Table of maximum zone-centre phonon frequency without LO shift and lattice parameter a for crystals of space group R3m that contain arsenic

For 10 crystals of space group R3m that contain arsenic, maximum zone-centre phonon frequency without LO shift and lattice parameter a were calculated with PBE+D3 using CP2K 2026.2 and are tabulated below.

```
crystal     max. phonon at Γ, no LO shift (cm⁻¹)  a (Å)
GaBAs2                                    632.62   3.71
GaBSbAs                                   597.24   3.88
AlBSbAs                                   589.86   3.87
Al2AsP                                    419.60   3.95
Al2SbAs                                   355.71   4.20
Ga2AsP                                    347.95   3.96
Ga3In2As4P                                346.01   4.14
In2AsP                                    299.38   4.28
Ga2SbAs                                   248.32   4.22
In2SbAs                                   201.37   4.51
```

Of all entries, GaBAs2 has the highest maximum zone-centre phonon frequency without LO shift and In2SbAs the lowest maximum zone-centre phonon frequency without LO shift, at 632.62 cm⁻¹ and 201.37 cm⁻¹. In most cases a crystal with a larger lattice parameter a has a lower maximum zone-centre phonon frequency without LO shift. Compared with AlBSbAs, GaBSbAs has the larger lattice parameter a (3.88 Å against 3.87 Å), yet its maximum zone-centre phonon frequency without LO shift of 597.24 cm⁻¹ is higher than the 589.86 cm⁻¹ of AlBSbAs.